### A look at maximum atomic spin moment and maximum gap near the Fermi level in point defects in crystals that contain fluorine

None of the numbers below were measured. The maximum atomic spin moment and maximum gap near the Fermi level of these 7 point defects in crystals that contain fluorine were calculated with PBE in GPAW 26.7.0. The crystal structures were relaxed beforehand with r2SCAN, a different method from the one used for these values.

<table>
<tr><th>crystal</th><th>crystal structure</th><th>defect</th><th>max. spin moment of an atom (μB)</th><th>max. gap near the Fermi level (eV)</th></tr>
<tr><td>Cs3RbF4</td><td>Pm-3m</td><td>F vacancy (next to 6 Cs), cell of 31 atoms</td><td>0.014</td><td>4.69</td></tr>
<tr><td>SrBrF</td><td>P4/nmm</td><td>Te-doped, cell of 24 atoms</td><td>0.315</td><td>3.68</td></tr>
<tr><td>Al2GaF9</td><td>Cmmm</td><td>S-doped, cell of 24 atoms</td><td>0.474</td><td>2.10</td></tr>
<tr><td>YScF6</td><td>Fm-3m</td><td>Zr-doped, cell of 32 atoms</td><td>0.475</td><td>6.31</td></tr>
<tr><td>NaAuF4</td><td>I4/mcm</td><td>F vacancy, cell of 23 atoms</td><td>0.514</td><td>1.64</td></tr>
<tr><td>MgF2</td><td>P3_121</td><td>16.7% O</td><td>0.519</td><td>3.83</td></tr>
<tr><td>CaMgF4</td><td>P4/mmm</td><td>Ag-doped, cell of 24 atoms</td><td>0.565</td><td>4.76</td></tr>
</table>

Zr-doped YScF6 has the largest maximum gap near the Fermi level in the table, at 6.31 eV, and the F vacancy in NaAuF4 the smallest, at 1.64 eV. Whatever the maximum gap near the Fermi level, the maximum atomic spin moment seems to go its own way in this table. Take the F vacancy in Cs3RbF4 and Ag-doped CaMgF4. Their maximum gaps near the Fermi level are almost equal, at 4.69 eV and 4.76 eV, while their maximum atomic spin moments, at 0.014 μB and 0.565 μB, are clearly different.